Table of minimum direct gaps: crystals of three elements

The minimum direct gaps below were calculated for 8 crystals of three elements with r2SCAN, using GPAW 26.7.0. Before these calculations, each structure was relaxed with PBEsol. Mean atomic masses are fixed by the formulas and need no calculation.

| crystal | minimum direct gap (eV) | mean atomic mass (u) |
|---|---|---|
| Al5GaP6 (P3m1) | 2.7 | 32.5 |
| ScNbO4 (P-4m2) | 2.6 | 33.6 |
| KAuF6 (R-3m) | 2.7 | 43.8 |
| RbNaS (P4/nmm) | 3.1 | 46.8 |
| TaNbO5 (I4mm) | 1.7 | 50.6 |
| Ag2AuCl3 (P-3m1) | 0.8 | 86.5 |
| ZnCd2Se3 (Imm2) | 1.2 | 87.9 |
| CsPbI3 (P4/mbm) | 1.7 | 144.2 |

The mean atomic mass is mostly lower where the minimum direct gap is larger. Against this tendency, the minimum direct gap of RbNaS exceeds that of ScNbO4 (3.1 eV against 2.6 eV), while its mean atomic mass is higher: 46.8 u against 33.6 u.